**Table of crystals that contain aluminium with computed elastic constant C33, longitudinal speed of sound and elastic constant C44**

For 12 crystals that contain aluminium, we calculated elastic constant C33, longitudinal speed of sound and elastic constant C44 with PET-OMAD-S as implemented in UPET, and the results are collected below.

\begin{tabular}{lrrrr}
\hline
crystal & structure & C33 (GPa) & longitudinal speed of sound (km/s) & C44 (GPa) \\
\hline
Sc3AlInN5 & R3m & 402.21 & 8.3 & 101.93 \\
Al2GaIn3N6 & P3m1 & 328.93 & 6.5 & 53.77 \\
Sc2AlC2 & I4/mmm & 324.90 & 8.6 & 85.09 \\
AlInO3 & P6\_3/mmc & 313.48 & 7.4 & 111.74 \\
TiAl3C3 & P6\_3/mmc & 301.67 & 9.7 & 142.46 \\
TaAl7Rh3W & P312 & 287.27 & 5.5 & 62.49 \\
Al2CuRh & P4/mmm & 178.00 & 5.8 & 103.87 \\
Al3InP4 & R3m & 148.23 & 6.5 & 32.64 \\
Al5As2P3 & R3m & 146.13 & 6.6 & 34.56 \\
AlGa2In2As5 & R3m & 117.09 & 4.4 & 25.87 \\
Mg2AlCuSe4 & I-42m & 74.75 & 4.5 & 24.17 \\
Li2AlGaSe4 & I-4 & 52.42 & 3.9 & 25.17 \\
\hline
\end{tabular}

If you compare crystals two at a time, the one with the higher longitudinal speed of sound mostly also has the higher elastic constant C44. Look at Al5As2P3 and Al2CuRh to see that the rule is not strict: Al5As2P3 has a higher longitudinal speed of sound (6.6 km/s against 5.8 km/s), but a lower elastic constant C44 (34.56 GPa against 103.87 GPa). If we split the table, the 3 crystals that contain gallium average 4.9 km/s in longitudinal speed of sound, the remaining ones 7.0 km/s. Whether all of these crystals can be made is not something these calculations show. A few of them exist only on paper.